# Crystals of space group P31m that contain carbon: computed lattice parameter a and longitudinal speed of sound

For 7 crystals of space group P31m that contain carbon, lattice parameter a and longitudinal speed of sound were calculated with PET-MAD-S 1.6 in UPET. The table sums up what came out.

```
crystal    a (Å)  longitudinal speed of sound (km/s)
Ta4CN       5.36                               5.260
TaNbC       5.41                               5.781
Si6Ge5C     6.51                               6.673
Zr3Hf3CN5   5.46                               6.653
Si2SnC      6.24                               6.731
Zr3Hf3C5N   5.68                               6.321
HfSn5C6     6.20                               5.702
```

For lattice parameter a, the range runs from 5.36 Å for Ta4CN up to 6.51 Å for Si6Ge5C. In most cases a larger lattice parameter a goes along with a higher longitudinal speed of sound. The trend breaks for HfSn5C6 and Zr3Hf3CN5. With 6.20 Å against 5.46 Å, the lattice parameter a of HfSn5C6 is larger, while its longitudinal speed of sound of 5.702 km/s is lower than the 6.653 km/s of Zr3Hf3CN5. Averaged over the 3 crystals that contain nitrogen, the lattice parameter a is 5.50 Å. The others average 6.09 Å.